# Crystals of four elements: minimum direct gap and effective electron mass

The table below lists minimum direct gap and effective electron mass for 13 crystals of four elements, all calculated at the r2SCAN+D3(BJ) level with GPAW. All structures come from an earlier relaxation with r2SCAN.

\begin{tabular}{lrrr}
\hline
crystal & structure & minimum direct gap (eV) & electron mass (mₑ) \\
\hline
CsCaIBr2 & P4/mmm & 5.015 & 0.7 \\
Zn2Al3InO8 & R-3m & 3.616 & 0.3 \\
CsCdAs3O6 & R3 & 3.208 & 0.9 \\
KAgGeS3 & P2\_1 & 2.398 & 0.5 \\
NaAgGeS3 & P2\_1 & 1.907 & 0.3 \\
CsPbIBr2 & P4/mmm & 1.727 & 0.2 \\
AlGa2In3P6 & Cm & 1.406 & 0.1 \\
AlGaIn2N4 & Cm & 1.131 & 0.1 \\
Sr2AlBiO6 & Fm-3m & 0.974 & 0.2 \\
Al6SbAs3P2 & P3m1 & 0.948 & 0.4 \\
ZnCd4HgTe6 & Pm & 0.880 & 0.1 \\
AlGaIn2As4 & Cm & 0.709 & 0.1 \\
CsGeIBr2 & P4/mmm & 0.552 & 0.1 \\
\hline
\end{tabular}

In general, the effective electron mass is larger where the minimum direct gap is larger, with some exceptions. Against this trend, CsPbIBr2 has a larger minimum direct gap than Al6SbAs3P2 (1.727 eV and 0.948 eV), but its effective electron mass of 0.2 mₑ is smaller than the 0.4 mₑ of Al6SbAs3P2.

One more exception appears for Zn2Al3InO8 and KAgGeS3. Even though Zn2Al3InO8 has the larger minimum direct gap, 3.616 eV versus 2.398 eV for KAgGeS3, the effective electron mass of Zn2Al3InO8 is smaller, with 0.3 mₑ versus 0.5 mₑ. Ranked by minimum direct gap, CsCaIBr2 stands at the top with 5.015 eV and CsGeIBr2 at the bottom with 0.552 eV.